**Calculated density and mean nearest-neighbour distance for crystals that contain carbon**

We calculate the density and mean nearest-neighbour distance of 9 crystals that contain carbon with PBEsol, running VASP, and collect the results in this table. The mean atomic mass does not come from the calculations. It follows directly from the formula.

| crystal | structure | density (g/cm³) | mean atomic mass (u) | mean nearest-neighbour distance (Å) |
|---|---|---|---|---|
| Y6Tl2SiC | Fm-3m | 6.2 | 98 | 2.672 |
| HfTa2NbC4 | Pmm2 | 12.6 | 85 | 2.225 |
| Ta2VCN2 | P3m1 | 12.3 | 75 | 2.158 |
| Zr3Hf3SiC2N3 | Cm | 9.6 | 75 | 2.246 |
| ZrHfC2 | Fd-3m | 9.8 | 73 | 2.314 |
| Ge7C | Pmn2_1 | 5.5 | 65 | 2.229 |
| Ni6Si2C | P-62m | 7.8 | 47 | 2.178 |
| Fe2CS | Pmc2_1 | 6.7 | 39 | 1.967 |
| Ti2VCN2 | I4/mmm | 5.6 | 31 | 2.070 |

Fe2CS shows the smallest mean nearest-neighbour distance (1.967 Å), while Y6Tl2SiC shows the largest (2.672 Å). Crystals with a higher mean atomic mass mostly have a larger mean nearest-neighbour distance as well. The tendency does not hold for HfTa2NbC4 and ZrHfC2. Although HfTa2NbC4 has a higher mean atomic mass (85 u, against 73 u for ZrHfC2), its mean nearest-neighbour distance of 2.225 Å is smaller than the 2.314 Å of ZrHfC2. One more exception comes from Ta2VCN2 and Ge7C. Although Ta2VCN2 has the higher mean atomic mass, 75 u compared with 65 u, its mean nearest-neighbour distance of 2.158 Å is smaller than the 2.229 Å of Ge7C. Calculations of this kind cannot tell whether every crystal here can be made. Some of them exist only on paper.